### Elemental crystals and their shear modulus and mean nearest-neighbour distance

The table below lists shear modulus and mean nearest-neighbour distance for 12 elemental crystals. All values were calculated with vdW-DF-cx in VASP.

```
crystal	structure	shear modulus (GPa)	mean nearest-neighbour distance (Å)
Co	fcc	112.02	2.4525
Ni	fcc	102.02	2.4542
Se	P3_121	20.48	2.4618
Ge	diamond	42.83	2.4842
Cu	fcc	56.19	2.5330
Rh	fcc	171.10	2.6760
Ir	fcc	238.09	2.7191
Pd	fcc	51.78	2.7446
Pt	fcc	63.67	2.7787
Sn	diamond	20.88	2.8405
Ta	bcc	71.76	2.8465
Al	fcc	33.72	2.8489
```

Ir comes out with the highest shear modulus, 238.09 GPa. At the other end is Se, with 20.48 GPa. Sorting by mean nearest-neighbour distance doesn't bring the shear modulus into any clear order.